### Results for point defects in crystals that contain fluorine: maximum gap near the Fermi level and maximum atomic spin moment

We calculated the maximum gap near the Fermi level and maximum atomic spin moment of 8 point defects in crystals that contain fluorine with PBEsol, using SIESTA, and collect the results here. The structures used here come from an earlier relaxation with PBE.

| crystal | crystal structure | defect | max. gap near the Fermi level (eV) | max. spin moment of an atom (μB) |
|---|---|---|---|---|
| CsRbGeF6 | F-43m | Cs vacancy, cell of 35 atoms | 6.0 | 0.0 |
| AgHF2 | R-3m | Ag vacancy, cell of 51 atoms | 1.9 | 0.1 |
| LiF | rock salt | F vacancy, cell of 53 atoms | 5.8 | 0.1 |
| LiBiF6 | R-3 | Sn-doped, cell of 32 atoms | 3.0 | 0.1 |
| Y2P3H6F3 | P321 | F vacancy, cell of 41 atoms | 1.7 | 0.3 |
| SnF2 | P4_12_12 | In-doped, cell of 24 atoms | 1.7 | 0.5 |
| CsLaNF | R3m | C-doped, cell of 28 atoms | 0.9 | 0.6 |
| CdPtF6 | R-3 | Ga-doped, cell of 32 atoms | 0.5 | 0.7 |

The maximum gap near the Fermi level and the maximum atomic spin moment tend to move in opposite directions, so a larger maximum gap near the Fermi level usually comes with a smaller maximum atomic spin moment. Of all the crystals listed, the Cs vacancy in CsRbGeF6 has the largest maximum gap near the Fermi level (6.0 eV) and Ga-doped CdPtF6 the smallest (0.5 eV).